# Calculated density of states near the Fermi level and volume per atom of crystals that contain indium

This table gives 9 crystals that contain indium and their density of states near the Fermi level and volume per atom. All values come from rev-vdW-DF2 calculations run in VASP 6.6.1.

| crystal | structure | DOS within 0.2 eV of the Fermi level (states/eV per atom) | volume per atom (Å³) |
|---|---|---|---|
| InGe2SbTe5 | P3m1 | 0.336 | 29.583 |
| MnIn2GeTe5 | P3m1 | 0.435 | 28.601 |
| TaInPI | P3m1 | 0.569 | 26.097 |
| InNiSb | half-Heusler | 0.390 | 20.413 |
| Sc3InB | Pm-3m | 0.946 | 20.207 |
| Al2In2SbN3 | P3m1 | 0.149 | 16.677 |
| InCu2Au | P4/mmm | 0.271 | 15.544 |
| InN | rock salt | 0.015 | 12.834 |
| InB3N4 | P-6m2 | 0.080 | 12.101 |

- The lowest density of states near the Fermi level is found for InN, with 0.015 states/eV per atom. The highest is found for Sc3InB, with 0.946 states/eV per atom.
- Crystals with a larger volume per atom mostly have a higher density of states near the Fermi level as well.
- Compare InGe2SbTe5 and Sc3InB. The volume per atom is 29.583 Å³ for InGe2SbTe5 and 20.207 Å³ for Sc3InB. The density of states near the Fermi level is 0.336 states/eV per atom for InGe2SbTe5 and 0.946 states/eV per atom for Sc3InB. So InGe2SbTe5 has the larger volume per atom but the lower density of states near the Fermi level.